The table lists the net spin moments per atom of 13 crystals of space group C2/m, calculated with LDA in FLEUR. The calculations use geometries relaxed earlier with PBEsol. Unlike the other columns, the mean atomic mass follows from the formula alone.

| crystal | mean atomic mass (u) | net moment per atom (μB) |
|---|---|---|
| FeCo6Pt7 | 126.79 | 1.13 |
| Co2PdPt | 104.84 | 1.04 |
| CoPd5 | 98.51 | 0.59 |
| TiNb2VSe8 | 76.37 | 0.12 |
| CoCu5 | 62.78 | 0.19 |
| Fe3Ni8Ru | 61.51 | 1.05 |
| CoNiCu | 60.39 | 0.69 |
| Co3Ni | 58.87 | 1.32 |
| FeCo2Ni3 | 58.30 | 1.24 |
| MnFe3Ni8 | 57.67 | 1.26 |
| Fe3Ni | 56.56 | 1.41 |
| CrAgO2 | 47.97 | 0.00 |
| NaCrO2 | 26.75 | 0.00 |

Knowing the net spin moment per atom of a crystal here says little about its mean atomic mass.